## Elastic constant C13 and elastic constant C44 of crystals that contain lead

This table covers 20 crystals that contain lead. Their elastic constant C13 and elastic constant C44 were calculated with PET-OMAD-S using UPET.

| crystal | structure | C13 (GPa) | C44 (GPa) |
|---|---|---|---|
| Pb4Te2SeS | P4/mmm | 7.28 | 9 |
| Cs2SnPbI6 | P4/m | 9.42 | 5 |
| SnPb2SeS2 | I4/mmm | 11.50 | 11 |
| MgPb2SeS2 | I4/mmm | 19.90 | 4 |
| SiSn3Pb6 | R3m | 24.57 | 11 |
| Ge3Pb | R3m | 31.43 | 16 |
| SiGe2Pb | R3m | 36.61 | 19 |
| MgPb2Se3 | P-3m1 | 38.01 | 39 |
| AlGePbH | P3m1 | 38.10 | 17 |
| MgPb2S3 | P-3m1 | 38.27 | 51 |
| SnPb2Se3 | P-3m1 | 40.38 | 42 |
| Cu2HgPbTe4 | I-42m | 41.11 | 18 |
| Sn2Pb5Se2S5 | R3m | 44.79 | 45 |
| MoPbO4 | I4_1/a | 50.30 | 24 |
| PtRhPb4 | I422 | 62.54 | 18 |
| Si7PbC8 | R3m | 62.79 | 112 |
| CdAu3Pb | P3m1 | 68.09 | 18 |
| PbTiO3 | P4mm | 71.36 | 54 |
| MoPb2 | P6_222 | 83.84 | 42 |
| Ru4Si3Pb | R3 | 122.24 | 80 |

A higher elastic constant C13 goes, on the whole, with a higher elastic constant C44. CdAu3Pb runs against this tendency: its elastic constant C13 of 68.09 GPa is higher than that of MgPb2S3 (38.27 GPa), yet its elastic constant C44, 18 GPa, is lower than the 51 GPa of MgPb2S3.

Also at odds with the tendency is Cu2HgPbTe4 relative to MgPb2Se3. Its elastic constant C13 (41.11 GPa) is higher than that of MgPb2Se3 (38.01 GPa), and still its elastic constant C44 (18 GPa) is lower than the value for MgPb2Se3 (39 GPa). A mean elastic constant C44 of 56 GPa holds for the 4 crystals that contain silicon. For the remaining crystals it is 26 GPa. PtRhPb4 and Si7PbC8 have nearly the same elastic constant C13, 62.54 GPa and 62.79 GPa, but clearly different elastic constants C44, 18 GPa and 112 GPa.